Calculated maximum atomic spin moments of crystals that contain iron

Below are 16 crystals that contain iron with their maximum atomic spin moments. The values come from calculations with LDA, run in SIESTA 5.4.2. The geometries come from an earlier relaxation with r2SCAN. The mean atomic mass needs no calculation. The formula alone fixes it.

```
crystal                    mean atomic mass (u)  max. spin moment of an atom (μB)
Ba2FeF6 (I4/mmm)                          49.39                               3.6
TiAlFe2 (Heusler)                         46.63                               0.6
FeHO2 (Pmn2_1)                            22.21                               2.9
Ba2NbFeO6 (Fm-3m)                         51.94                               3.8
BaHfFe2O6 (R32)                           52.35                               3.2
FeNiPt2 (P4/mmm)                         126.17                               3.1
Fe2O3 (R-3c)                              31.94                               3.1
CaFeSbF (P4/nmm)                          59.17                               2.6
MnFe2CoNi6Pd6 (I4mm)                      76.01                               3.5
MnFeNi3Pd3 (P4mm)                         75.77                               3.5
InFe6Si (R-3m)                            59.75                               2.5
FeCoNi3Pd3 (P4mm)                         76.26                               3.1
Fe3Ni7PdPt (Pmmm)                         73.32                               3.0
BaFeO3 (cubic perovskite)                 48.23                               2.8
CdFe6Si (R-3m)                            59.45                               2.4
Mn3Fe3SbP2 (P-6)                          57.34                               2.7
```

At 3.8 μB, the maximum atomic spin moment of Ba2NbFeO6 is the largest here. The maximum atomic spin moment of TiAlFe2, 0.6 μB, is the smallest. The maximum atomic spin moment and the mean atomic mass show no clear relation here.